# Computed outward shift of the neighbours, defect formation energy and density of states near the Fermi level of point defects in crystals that contain copper

Here 10 point defects in crystals that contain copper appear with their outward shift of the neighbours, defect formation energy and density of states near the Fermi level, each computed with PBE using VASP 6.6.1.

```json
[
  {"crystal": "Al7Cu", "crystal structure": "Cmmm", "defect": "Al vacancy (next to 11 Al and 1 Cu), cell of 31 atoms", "mean outward shift of neighbours (Å)": -0.064, "defect formation energy (eV)": 0.6, "DOS within 0.4 eV of the Fermi level (states/eV per atom)": 0.4},
  {"crystal": "Al2NiCu", "crystal structure": "P4/mmm", "defect": "Cu-on-Al antisite, cell of 32 atoms", "mean outward shift of neighbours (Å)": -0.006, "defect formation energy (eV)": 0.4, "DOS within 0.4 eV of the Fermi level (states/eV per atom)": 0.3},
  {"crystal": "Al2Cu", "crystal structure": "CdI2 type", "defect": "Cu-on-Al antisite, cell of 27 atoms", "mean outward shift of neighbours (Å)": -0.031, "defect formation energy (eV)": -0.1, "DOS within 0.4 eV of the Fermi level (states/eV per atom)": 0.3},
  {"crystal": "Cu2SeS", "crystal structure": "P3m1", "defect": "Se vacancy (site 1 of 3), cell of 35 atoms", "mean outward shift of neighbours (Å)": 0.108, "defect formation energy (eV)": 1.6, "DOS within 0.4 eV of the Fermi level (states/eV per atom)": 0.4},
  {"crystal": "Al5CuWMo", "crystal structure": "P4/mmm", "defect": "Al-on-W antisite, cell of 32 atoms", "mean outward shift of neighbours (Å)": 0.012, "defect formation energy (eV)": 1.5, "DOS within 0.4 eV of the Fermi level (states/eV per atom)": 0.3},
  {"crystal": "LuAl8Cu4", "crystal structure": "I4/mmm", "defect": "Lu-on-Cu antisite, cell of 26 atoms", "mean outward shift of neighbours (Å)": 0.119, "defect formation energy (eV)": 2.3, "DOS within 0.4 eV of the Fermi level (states/eV per atom)": 0.4},
  {"crystal": "CuS2", "crystal structure": "Pa-3", "defect": "S vacancy, cell of 23 atoms", "mean outward shift of neighbours (Å)": 0.045, "defect formation energy (eV)": 0.9, "DOS within 0.4 eV of the Fermi level (states/eV per atom)": 0.5},
  {"crystal": "InCu3O2", "crystal structure": "R-3m", "defect": "In vacancy, cell of 23 atoms", "mean outward shift of neighbours (Å)": 0.038, "defect formation energy (eV)": 0.6, "DOS within 0.4 eV of the Fermi level (states/eV per atom)": 0.2},
  {"crystal": "Cu2MoSnS6", "crystal structure": "R3", "defect": "Mo-on-Cu antisite (3-fold site), cell of 30 atoms", "mean outward shift of neighbours (Å)": -0.176, "defect formation energy (eV)": -0.5, "DOS within 0.4 eV of the Fermi level (states/eV per atom)": 0.4},
  {"crystal": "Cu3P", "crystal structure": "P-3c1", "defect": "Cu vacancy (next to 3 P), cell of 23 atoms", "mean outward shift of neighbours (Å)": -0.065, "defect formation energy (eV)": 0.0, "DOS within 0.4 eV of the Fermi level (states/eV per atom)": 0.2}
]
```

Of all entries, the Lu-on-Cu antisite in LuAl8Cu4 reaches the largest outward shift of the neighbours (0.119 Å), while the Mo-on-Cu antisite in Cu2MoSnS6 stays at the smallest (−0.176 Å). Crystals with a larger outward shift of the neighbours mostly have a higher defect formation energy as well. The Cu-on-Al antisite in Al2NiCu breaks the pattern relative to the Al vacancy in Al7Cu. Its outward shift of the neighbours is larger (−0.006 Å against −0.064 Å), and still its defect formation energy is lower (0.4 eV against 0.6 eV).

The defect energies are for neutral defects, with atoms exchanged with the pure elements.